Computed density and mean nearest-neighbour distance for a set of crystals of three elements

For each of the 10 crystals of three elements below, the density and mean nearest-neighbour distance were calculated with PET-OMat-S, using UPET.

```json
[
  {"crystal": "Ba3SiSe", "structure": "P3m1", "density (g/cm³)": 4.16, "mean nearest-neighbour distance (Å)": 3.271},
  {"crystal": "LiTaF3", "structure": "P6_3/mmc", "density (g/cm³)": 4.51, "mean nearest-neighbour distance (Å)": 1.892},
  {"crystal": "TiFeAs", "structure": "P-62m", "density (g/cm³)": 7.09, "mean nearest-neighbour distance (Å)": 2.480},
  {"crystal": "Cu3TeSe", "structure": "Pmm2", "density (g/cm³)": 7.19, "mean nearest-neighbour distance (Å)": 2.515},
  {"crystal": "Ga6InN7", "structure": "R-3m", "density (g/cm³)": 7.31, "mean nearest-neighbour distance (Å)": 2.158},
  {"crystal": "HgSbSe2", "structure": "R-3m", "density (g/cm³)": 7.51, "mean nearest-neighbour distance (Å)": 2.952},
  {"crystal": "Ta2NbP3", "structure": "P-3m1", "density (g/cm³)": 9.31, "mean nearest-neighbour distance (Å)": 2.527},
  {"crystal": "TiCo2Bi", "structure": "Heusler", "density (g/cm³)": 10.31, "mean nearest-neighbour distance (Å)": 2.696},
  {"crystal": "HfNbN2", "structure": "C2/m", "density (g/cm³)": 11.01, "mean nearest-neighbour distance (Å)": 2.234},
  {"crystal": "Hf2VN3", "structure": "P2_1/m", "density (g/cm³)": 11.44, "mean nearest-neighbour distance (Å)": 2.182}
]
```

The density and the mean nearest-neighbour distance do not appear to be related in any consistent way here. Of the crystals listed, Ba3SiSe has the largest mean nearest-neighbour distance (3.271 Å) and LiTaF3 the smallest (1.892 Å).